We ran PBEsol calculations in VASP on 10 crystals that contain germanium, and what you see in the table are the resulting formation energy and volume per atom.

```
crystal     structure  formation energy (eV/atom)  volume per atom (Å³)
CdGeS2         I4/mcm                     −0.0906                25.243
GeSn5N8         F-43m                      0.0543                12.659
SiGe             Iba2                      0.1348                19.247
Ge5Sn2C           R3m                      0.3133                22.374
Si3GeC2        P6_3mc                      0.1771                12.911
Ge4SnPb          P2_1                      0.1338                27.315
Mg2Si2GeO8       C2/m                     −2.5562                10.516
Ge2PbTe3         Immm                     −0.1504                28.340
SiGe2Sn3N8       C2/m                     −0.1580                11.267
Mg4GeBr4        P-43m                     −0.8068                29.016
```

Knowing the volume per atom of a crystal in this table doesn't really tell you much about its formation energy. Among these crystals, Ge5Sn2C has the highest formation energy, 0.3133 eV/atom, while Mg2Si2GeO8 has the lowest, −2.5562 eV/atom.